The table lists 17 crystals that contain tungsten with their Debye temperature and volume per atom. Every value comes from my MACE-MPA-0 calculations in MACE.

```
crystal,elastic Debye temperature (K),volume per atom (Å³)
Nb4WSi (P4/mcc),311,17.4
TiTaW2 (P4mm),291,16.8
ZrRu2W (P4/mmm),310,16.6
W6Mo (C2/m),380,16.0
Zr4W3MoSi8 (Pm),413,15.9
Re2WO9 (P-3m1),558,13.9
TiWO5 (Pmn2_1),463,13.7
Ta4NbW3C4 (Pm),392,13.3
TiCo2W (P4/mmm),391,13.0
WGeC2 (R3m),390,12.4
Zr5WN6 (C2/m),525,11.9
IrWO4 (I4_1md),393,11.7
MgZnW2O8 (P2),431,11.6
WSiC2 (P3m1),463,11.4
Al5InWO12 (P1),592,10.0
W4MoN5 (P-6m2),579,9.9
Al6WO12 (R-3),721,9.3
```

Of all the crystals here, Al6WO12 has the highest Debye temperature, 721 K, and TiTaW2 the lowest Debye temperature, 291 K. There is a loose tendency for crystals with a higher Debye temperature to have a smaller volume per atom. Re2WO9 and IrWO4 don't fit the trend. Although Re2WO9 has the higher Debye temperature (558 K versus 393 K), its volume per atom is larger: 13.9 Å³ against 11.7 Å³. If I take only the 6 crystals that contain oxygen, the Debye temperature averages 526 K. The others average 404 K.